For 9 crystals of two elements, I calculated the volumes per atom with PW91 in Quantum ESPRESSO 7.5, and the results are in the table below. Keep in mind that the mean atomic mass comes from the formula, not from the calculations.

```
crystal           mean atomic mass (u)  volume per atom (Å³)
SiO2 (P3_221)                     20.0                13.463
TiAl3 (I4/mmm)                    32.2                15.929
CaCl2 (fluorite)                  37.0                25.432
CoSi (P2_13)                      43.5                10.883
Y2O3 (P-3m1)                      45.2                13.691
CaCu5 (P6/mmm)                    59.6                15.209
La2O3 (P-3m1)                     65.2                16.635
PtSi (P2_13)                     111.6                15.288
RuOs (P-3m1)                     145.6                14.077
```

CaCl2 has the largest volume per atom in the table, at 25.432 Å³, and CoSi the smallest, at 10.883 Å³. No clear link shows up between the mean atomic mass and the volume per atom in this set. On average, the volume per atom is 13.211 Å³ for the 3 crystals that contain silicon and 16.829 Å³ for the others.